## Calculated formation energy and static permittivity of crystals that contain copper

We compute the formation energy and static permittivity of 6 crystals that contain copper with r2SCAN+D3(BJ)-ATM, using the unnamed code, and collect the results in the table below.

| crystal | structure | formation energy (eV/atom) | static relative permittivity |
|---|---|---|---|
| CuScO2 | P6_3/mmc | -2.61 | 12.3 |
| VCu3S4 | P-43m | -0.75 | 7.3 |
| LaCuO2 | P6_3/mmc | -2.50 | 12.0 |
| TaCu3S4 | P-43m | -0.76 | 6.2 |
| Y2InCu3O6 | C2/m | -2.16 | 9.9 |
| Ba2CuO2F | R-3m | -2.59 | 11.0 |

The static permittivity and the formation energy run in opposite directions: where the static permittivity is higher, the formation energy is usually lower. One exception is VCu3S4: its static permittivity is higher than that of TaCu3S4 (7.3 against 6.2), yet its formation energy is higher (-0.75 eV/atom against -0.76 eV/atom). The table spans static permittivity values between 6.2, for TaCu3S4, and 12.3, for CuScO2.